### Crystals of space group Cmmm that contain nickel: degree of spin polarisation near the Fermi level and formation energy

Calculated with PBEsol in GPAW 26.7.0, the degree of spin polarisation near the Fermi level and formation energy of 17 crystals of space group Cmmm that contain nickel are summarized in the following table.

\begin{tabular}{lrr}
\hline
crystal & degree of spin polarisation (\%) & formation energy (eV/atom) \\
\hline
Fe2Ni2N & 43.41 & -0.0240 \\
MnCo2Ni5 & 35.31 & 0.0027 \\
Fe5Co3Ni2 & 37.69 & 0.0165 \\
Co2NiRh & 47.34 & 0.0569 \\
Fe5Co4Ni & 69.42 & -0.0013 \\
MnNi5Pt2 & 41.86 & -0.0950 \\
Co2NiPt & 67.98 & -0.0126 \\
YCoNi4 & 55.67 & -0.2710 \\
Fe7Ni & 20.32 & 0.0137 \\
FeNiF4 & 100.00 & -1.7198 \\
InCo2Ni & 74.95 & 0.2430 \\
Fe2Ni5Pt & 58.04 & -0.1098 \\
Fe2NiPt & 39.39 & -0.1097 \\
Ni3Cu & 64.24 & 0.0319 \\
SrNi2O3 & 33.36 & -1.4395 \\
Mn4Zn5Ni & 59.53 & 0.0598 \\
Ni5Pd2Pt & 72.15 & 0.0141 \\
\hline
\end{tabular}

At 100.00 %, the degree of spin polarisation near the Fermi level of FeNiF4 is the highest in the table. That of Fe7Ni, 20.32 %, is the lowest. In the present data, degree of spin polarisation near the Fermi level and formation energy vary largely independently of each other.